## Overview of the calculated density and mean nearest-neighbour distance of crystals that contain scandium

For 17 crystals that contain scandium, the density and mean nearest-neighbour distance were calculated with r2SCAN+rVV10 using the unnamed plane-wave code, and the results are given in the table. The column of mean atomic masses is given by the formula of each crystal rather than by the calculations.

```
crystal           structure  mean atomic mass (u)  density (g/cm³)  mean nearest-neighbour distance (Å)
ScAuSn         half-Heusler                120.21            8.972                                2.788
NaLi2Sc3N3Cl3            Cm                 26.68            3.007                                2.288
Sc2BC2               I4/mmm                 24.95            3.521                                1.777
LuScAu2Sn2            P-4m2                141.88           10.260                                2.810
ScCl3                   R-3                 37.83            2.459                                2.487
ScTi2BiO6                R3                 44.57            6.325                                2.047
Sc3SbTe3Se3              Pm                 87.63            5.194                                2.745
Sc2GeSe4                R3m                 68.35            4.630                                2.623
ScInN2                P-6m2                 46.95            5.580                                2.152
ScBN2                 P-3m1                 20.95            3.516                                1.836
Sc6InN7                C2/m                 34.47            4.983                                2.227
ScNb2InSe4S4             Cm                 65.81            4.723                                2.501
MgSc3O                Pm-3m                 35.03            3.260                                2.419
ScFe2BiO6                R3                 46.16            6.574                                2.002
Sc6AlN7                C2/m                 28.20            4.294                                2.191
Sc2Ge2O5              P-3m1                 35.02            4.529                                2.191
ScZnPt                 Cmcm                101.81            9.999                                2.667
```

Values of the density range from 2.459 g/cm³ for ScCl3 to 10.260 g/cm³ for LuScAu2Sn2. In most cases, the mean atomic mass is higher where the density is higher. Counter to the trend, Sc2BC2 shows a mean atomic mass of 24.95 u, which is lower than the 37.83 u found for ScCl3, even though Sc2BC2 has the higher density (3.521 g/cm³ against 2.459 g/cm³). For ScCl3, a higher mean atomic mass is found than for Sc2BC2, yet its density is lower. Its atoms take up more room, at 25.5 Å³ against 11.8 Å³, and this accounts for the difference.